Calculations were carried out with SIESTA at the WC level for 9 crystals that contain tantalum. The minimum direct gaps obtained are listed below. The geometries used were obtained from a preceding relaxation with PBEsol. The mean atomic mass was determined from the formula of each crystal, not from the calculations.

| crystal | structure | mean atomic mass (u) | minimum direct gap (eV) |
|---|---|---|---|
| Li16Ta2N8O | R-3 | 22.26 | 3.510 |
| Li2TaNbO6 | Fm-3m | 38.37 | 1.850 |
| TaAlO4 | P-4m2 | 45.32 | 2.957 |
| LiTaO3 | R-3c | 47.18 | 3.269 |
| Sr2ScTaO6 | P4/mmm | 49.71 | 1.404 |
| YTaO4 | P-4m2 | 55.64 | 2.757 |
| Ta2O5 | Pmmn | 63.13 | 2.657 |
| LaTaN2O | Fmmm | 72.77 | 0.773 |
| TaVCu6Se8 | P-4m2 | 77.81 | 1.134 |

The extremes of the minimum direct gap are given by Li16Ta2N8O with 3.510 eV at the upper end and by LaTaN2O with 0.773 eV at the lower end. The mean atomic mass and the minimum direct gap are found to change in opposite directions in most cases. LiTaO3 goes against this: its mean atomic mass is higher than that of Li2TaNbO6 (47.18 u against 38.37 u), yet its minimum direct gap is larger (3.269 eV against 1.850 eV). Averaged over the 3 crystals that contain lithium, the minimum direct gap is 2.876 eV. For the remaining crystals, the average is 1.947 eV.